Below are 7 crystals that contain manganese with their maximum atomic spin moment and density of states near the Fermi level, each calculated with r2SCAN using VASP.

| crystal | structure | max. spin moment of an atom (μB) | DOS within 0.2 eV of the Fermi level (states/eV per atom) |
|---|---|---|---|
| MnPbPF | P4/nmm | 3.280 | 0.4 |
| MnNi2Sn | Heusler | 3.888 | 0.5 |
| MnAlFe2 | Heusler | 2.741 | 0.9 |
| MnZn2 | P4/mmm | 3.580 | 0.5 |
| MnBiO3 | R3m | 3.796 | 0.1 |
| MnAl | CsCl type | 3.275 | 0.5 |
| ZrMn2 | cubic Laves | 1.945 | 1.1 |

The maximum atomic spin moment tends to be smaller where the density of states near the Fermi level is higher. Compare MnNi2Sn and MnPbPF: the density of states near the Fermi level is 0.5 states/eV per atom against 0.4 states/eV per atom, the maximum atomic spin moment 3.888 μB against 3.280 μB, so MnNi2Sn combines a higher density of states near the Fermi level with a maximum atomic spin moment that is larger. The density of states near the Fermi level is highest for ZrMn2 (1.1 states/eV per atom) and lowest for MnBiO3 (0.1 states/eV per atom).